**Calculated formation energy, longitudinal speed of sound and transverse speed of sound of crystals of space group R3m**

In this example we computed the formation energy, longitudinal speed of sound and transverse speed of sound of 15 crystals of space group R3m. Every calculation used SevenNet-0 and was run in SevenNet.

```
crystal      formation energy (eV/atom)  longitudinal speed of sound (km/s)  transverse speed of sound (km/s)
ScAlO3                            -3.29                                9.06                             4.864
MgAl3GaCdO8                       -2.52                                7.41                             3.705
AlB4As4N                          -0.23                                6.63                             3.480
HfTa2Nb2C5                        -0.69                                6.46                             3.452
YZnGaO4                           -2.37                                6.36                             3.095
GaAlP2                            -0.54                                6.08                             3.049
Ga6BiPO14                         -1.67                                5.50                             2.714
AlGaIn3P5                         -0.32                                4.94                             2.606
Zn2CuGeO4                         -1.10                                4.84                             1.882
Al2Ga5SbAs6                       -0.34                                4.30                             2.253
Si2Sn2C                            0.63                                3.98                             1.753
LiAlSe2                           -1.00                                3.96                             2.144
SiGe9                              0.00                                3.81                             1.808
ZnBe2Cd2Te5                       -0.39                                3.39                             1.587
CdPbTeSe                          -0.46                                2.92                             1.406
```

- Looking down the transverse speed of sound column, we found the largest value for ScAlO3 (4.864 km/s) and the smallest for CdPbTeSe (1.406 km/s).
- Next we compared the longitudinal speed of sound with the transverse speed of sound. Crystals with a higher longitudinal speed of sound mostly had a higher transverse speed of sound as well, though not in every case.
- Not all crystals followed this. Compared with Al2Ga5SbAs6, Zn2CuGeO4 had a higher longitudinal speed of sound, 4.84 km/s against 4.30 km/s, and still a lower transverse speed of sound, 1.882 km/s against 2.253 km/s.